The table collects PET-OMAD-S results from UPET for the mean nearest-neighbour distance, formation energy and density of 6 crystals that contain scandium. The mean atomic mass is fixed by the formula and needs no calculation.

```
crystal     structure  mean nearest-neighbour distance (Å)  formation energy (eV/atom)  mean atomic mass (u)  density (g/cm³)
Lu2ScGa9        P-3m1                                 2.87                     −0.5192                    85              8.1
Sc3RhRu2        P-3m1                                 2.74                     −0.6985                    73              7.7
LaSc4InN6        C2/m                                 2.18                     −1.4490                    43              5.7
ScAlInN3         C2/c                                 2.13                     −0.9737                    38              5.9
Sc3Al2InN6         P1                                 2.10                     −1.3700                    32              5.1
ScAl2GaN4        P4mm                                 2.02                     −1.1842                    28              5.0
```

Without a single exception, the crystals stand in the same sequence by mean atomic mass and by mean nearest-neighbour distance. Lu2ScGa9 has the largest mean nearest-neighbour distance in the table (2.87 Å), and ScAl2GaN4 has the smallest mean nearest-neighbour distance (2.02 Å).